The maximum gap near the Fermi level and maximum atomic spin moment given here for 10 indium vacancies come from HSE06 calculations in VASP. The crystal structures were relaxed beforehand with PBEsol.

```
crystal     crystal structure                                                                   defect  max. gap near the Fermi level (eV)  max. spin moment of an atom (μB)
Ga2InN3                P6_3mc                                             In vacancy, cell of 35 atoms                                0.61                             0.529
CsInO2               P6_3/mmc                                             In vacancy, cell of 31 atoms                                2.13                             0.445
AlInCdO4                   Cm  In vacancy, −1.6% biaxial strain in the (11-20) plane, cell of 27 atoms                                1.56                             0.490
GaInP2                   P3m1                                             In vacancy, cell of 35 atoms                                0.90                             0.116
AlIn5N6                    R3                               In vacancy (site 1 of 3), cell of 23 atoms                                0.52                             0.536
InS                         –                                      In vacancy, sheet, cell of 35 atoms                                2.05                             0.052
GaIn2N3                  P3m1                               In vacancy (site 1 of 4), cell of 35 atoms                                0.76                             0.531
AlGaIn4N6                P3m1                               In vacancy (site 3 of 4), cell of 35 atoms                                1.01                             0.529
Mg2AlIn3O8               R-3m                                             In vacancy, cell of 27 atoms                                2.29                             0.476
Al3In5N8                   Cm                               In vacancy (site 3 of 5), cell of 31 atoms                                0.36                             0.581
```

Maximum gap near the Fermi level and maximum atomic spin moment tend to run opposite ways: a larger maximum gap near the Fermi level mostly means a smaller maximum atomic spin moment. The In vacancy in AlInCdO4 is an exception: its maximum gap near the Fermi level is larger than that of the In vacancy in GaInP2 (1.56 eV against 0.90 eV), yet its maximum atomic spin moment is larger (0.490 μB against 0.116 μB). The same reversal holds for the In vacancy in Mg2AlIn3O8 relative to the In vacancy in InS: a larger maximum gap near the Fermi level (2.29 eV against 2.05 eV) together with a larger maximum atomic spin moment (0.476 μB against 0.052 μB).